The table lists 10 films that contain palladium with their mean nearest-neighbour distance and density of states near the Fermi level. All values were calculated with WC in SIESTA.

| crystal | crystal structure | film | mean nearest-neighbour distance (Å) | DOS within 0.2 eV of the Fermi level (states/eV per atom) |
|---|---|---|---|---|
| TiPdSi2(010) | P2_1/m | 5.3 Å | 2.440 | 0.7 |
| PdRh(110) | – | 8 Å, Pd at the surface | 2.655 | 1.7 |
| LiPd2Sb(110) | Heusler | 4.5 Å | 2.653 | 0.5 |
| AgPdRh2(110) | – | 8 Å, Ag at the surface | 2.647 | 1.7 |
| PdPtRh2(110) | – | 8 Å, Pt at the surface | 2.674 | 2.0 |
| FePdRh2(110) | – | 8 Å, Fe at the surface | 2.581 | 1.3 |
| PdS2(100) | Pbca | 8.3 Å | 2.159 | 0.3 |
| PdSi(001) | Pnma | 15.4 Å | 2.435 | 0.4 |
| PdPtSiGe(100) | Pmn2_1 | 5.4 Å | 2.426 | 0.5 |
| VPd3(100) | I4/mmm | 5.7 Å | 2.646 | 1.1 |

In general, a larger mean nearest-neighbour distance goes with a higher density of states near the Fermi level. LiPd2Sb(110) and FePdRh2(110) break the tendency. With 2.653 Å, LiPd2Sb(110) has a larger mean nearest-neighbour distance than FePdRh2(110), which has 2.581 Å. Yet the density of states near the Fermi level of LiPd2Sb(110), 0.5 states/eV per atom, is lower than that of FePdRh2(110), 1.3 states/eV per atom. The mean nearest-neighbour distance of PdRh(110) is 2.655 Å, close to the 2.653 Å of LiPd2Sb(110). The density of states near the Fermi level, however, is 1.7 states/eV per atom for PdRh(110) and 0.5 states/eV per atom for LiPd2Sb(110).